This table collects calculated lattice parameter c and density for 10 crystals of space group Cmc2_1 that contain sulfur. The calculations were carried out in SevenNet with SevenNet-l3i5.

```
crystal     c (Å)  density (g/cm³)
MgZnCdS2O  5.9002             4.09
La2SeSO2   6.0039             5.73
Cu2SiS3    6.0885             3.91
Zn2CdS3    6.4783             4.26
MgZnCdS3   6.5431             3.57
Ag2GeS3    6.5751             4.62
Li4TiS3O   7.0124             2.05
Li4GeS3O   7.1179             2.35
Li4ZrS3O   7.3800             2.37
Li4SnS3O   7.4157             2.69
```

The density is highest for La2SeSO2, at 5.73 g/cm³, and lowest for Li4TiS3O, at 2.05 g/cm³. On the whole, crystals with a higher density have a smaller lattice parameter c, although the pattern is not perfect.

Ag2GeS3 and Cu2SiS3 are a case where the tendency fails, since Ag2GeS3 has the higher density (4.62 g/cm³ compared with 3.91 g/cm³) but a lattice parameter c that is larger (6.5751 Å compared with 6.0885 Å). The mean density is 2.37 g/cm³ for the 4 crystals that contain lithium and 4.36 g/cm³ for all the others.